The table below lists the mean nearest-neighbour distance and density of 10 crystals of space group P4/mmm, as calculated with PBEsol in VASP 6.6.1. The values of the mean atomic mass follow directly from the chemical formula and are not calculated results.

```
crystal    mean atomic mass (u)  mean nearest-neighbour distance (Å)  density (g/cm³)
AgAu2N                   128.95                                2.111           11.285
WMo5                     110.60                                2.714           11.918
Ba2SeO                    92.41                                3.073            5.279
Sc2CoPb                   89.01                                2.805            7.658
YGa5Co                    70.92                                2.580            7.098
Sc6GaBiC2                 57.25                                2.413            5.318
NaLaSn2O6                 49.53                                2.175            6.226
Al5CoNi4                  42.86                                2.470            6.117
LiAs                      40.93                                2.805            4.317
CaSc2ZrO6                 31.72                                2.121            4.286
```

- Crystals with a higher density mostly have a higher mean atomic mass as well.
- NaLaSn2O6 and Ba2SeO run against this tendency. Although NaLaSn2O6 has the higher density (6.226 g/cm³, compared with 5.279 g/cm³ for Ba2SeO), its mean atomic mass of 49.53 u is lower than the 92.41 u of Ba2SeO.
- Of the two crystals, Ba2SeO has the heavier atoms and is nevertheless the less dense. The cause is the volume per atom, 29.069 Å³ for Ba2SeO and 13.212 Å³ for NaLaSn2O6, which enters the density directly as the denominator of mass over volume per atom.
- A mean density of 5.264 g/cm³ is found for the 3 crystals that contain oxygen, compared with 7.673 g/cm³ for the rest.
- WMo5 is found to have the highest density in the table (11.918 g/cm³), while CaSc2ZrO6 has the lowest (4.286 g/cm³).

The calculations do not establish that every crystal listed can be made. Some are hypothetical and exist only on paper.